**Ionisation energy, electron affinity and band gap for films with (010) faces**

These are my HSE06@PBE results from GPAW 26.7.0 for 10 films with (010) faces, listing the ionisation energy, electron affinity and band gap of each. I took the crystal structures from an earlier relaxation with PBEsol and did not relax them again.

| crystal | crystal structure | film | ionisation energy (eV) | electron affinity (eV) | band gap (eV) |
|---|---|---|---|---|---|
| SnSiO4(010) | Cmmm | 12.9 Å | 8.6 | 5.35 | 3.2 |
| HfSnO4(010) | Cmmm | 13.6 Å | 8.7 | 5.07 | 3.7 |
| Ga3AsP2(010) | Imm2 | 5.8 Å | 5.5 | 4.76 | 0.7 |
| Ga4InAs2P3(010) | Cm | 7.9 Å | 5.6 | 3.76 | 1.8 |
| GaAlP2(010) | Pmc2_1 | 20.0 Å | 5.9 | 3.51 | 2.4 |
| TaInO4(010) | P2/c | 11.6 Å | 8.3 | 3.46 | 4.8 |
| AlBN2(010) | Cm | 4.1 Å | 5.8 | 3.17 | 2.6 |
| LaNbO4(010) | C2/c | 17.1 Å | 8.1 | 2.52 | 5.5 |
| PbCO3(010) | Pnma | 5.2 Å | 7.9 | 2.39 | 5.5 |
| NbNO(010) | P2_1/c | 5.0 Å | 4.0 | 1.91 | 2.0 |

The mean band gap is 1.6 eV among the 3 crystals that contain gallium, against 3.9 eV among those that don't. I see a tendency for a larger band gap to come with a higher ionisation energy, with a few entries that don't follow it. One case that doesn't fit is PbCO3(010) compared with SnSiO4(010). The band gap of PbCO3(010) is 5.5 eV and that of SnSiO4(010) is 3.2 eV, but the ionisation energy of PbCO3(010) (7.9 eV) is lower than the 8.6 eV of SnSiO4(010). Another exception is LaNbO4(010): its band gap is larger than that of HfSnO4(010) (5.5 eV against 3.7 eV), yet its ionisation energy is lower (8.1 eV against 8.7 eV).